All values in this table were calculated with PBE+D3(BJ), using Quantum ESPRESSO. It covers the band gap and electron affinity of 6 films that contain calcium. Structural relaxation had been done separately, with PBEsol.

| crystal | crystal structure | film | band gap (eV) | electron affinity (eV) |
|---|---|---|---|---|
| CaLi2GeO4(100) | I-42m | 12.8 Å | 3.61 | 3.405 |
| SrCaSbI(110) | P4/mmm | 6.6 Å | 0.84 | 3.036 |
| Ca2SbBr(11-20) | P-6m2 | 5.3 Å | 1.48 | 2.747 |
| CaMg2Sb2(0001) | P-3m1 | 14.9 Å | 1.16 | 2.719 |
| BaCa2S3(11-20) | P-3m1 | 8.3 Å | 2.21 | 2.033 |
| Ba2CaB2O6(100) | C2/m | 12.6 Å | 2.96 | 1.050 |

Of all entries, CaLi2GeO4(100) had the largest band gap (3.61 eV) and SrCaSbI(110) the smallest (0.84 eV). The band gap did not follow the electron affinity in any evident way. The mean band gap was 1.16 eV among the 3 crystals that contain antimony and 2.93 eV among the rest.